The table lists the density of states at the Fermi level and density of states near the Fermi level of 10 crystals of two elements, calculated with PBEsol in FLEUR MaX-R8.1. All structures had been relaxed beforehand with PBE. Mean atomic masses need no calculation of the kind above. They are read off the chemical formula.

| crystal | DOS at the Fermi level (states/eV per atom) | mean atomic mass (u) | DOS within 0.2 eV of the Fermi level (states/eV per atom) |
|---|---|---|---|
| TiAl2 (I4/mmm) | 0.50 | 33.9 | 0.53 |
| TaN (WC type) | 0.03 | 97.5 | 0.04 |
| RuSi2 (fluorite) | 0.89 | 52.4 | 0.77 |
| PtSn (NiAs type) | 0.39 | 156.9 | 0.39 |
| MoN (WC type) | 0.54 | 55.0 | 0.55 |
| AuSn (NiAs type) | 0.33 | 157.8 | 0.33 |
| NbMo (Cmmm) | 0.61 | 94.4 | 0.64 |
| NbN (wurtzite) | 0.29 | 53.5 | 0.30 |
| TaMo (Cmmm) | 0.70 | 138.4 | 0.72 |
| TiSi2 (fluorite) | 1.33 | 34.7 | 1.13 |

The density of states at the Fermi level is highest for TiSi2, at 1.33 states/eV per atom, and lowest for TaN, at 0.03 states/eV per atom. Ranking the crystals by density of states near the Fermi level gives the same ranking as by density of states at the Fermi level, without exception.